The table below lists the Young's modulus, Debye temperature and minimum direct gap of 6 crystals of space group R3m, all calculated with LDA in VASP.

```
crystal,Young's modulus (GPa),elastic Debye temperature (K),minimum direct gap (eV)
Zn2SeS,88.59,319,1.453
GeS,102.16,374,0.223
GeSe,92.31,301,0.244
Sn4SeS7,68.83,283,0.722
ScZnAlO4,195.83,615,3.329
BaCaPt3O8,102.88,299,0.529
```

Of all entries, ScZnAlO4 has the largest minimum direct gap at 3.329 eV, and GeS has the smallest minimum direct gap at 0.223 eV. No clear pattern connects Debye temperature with minimum direct gap across the table.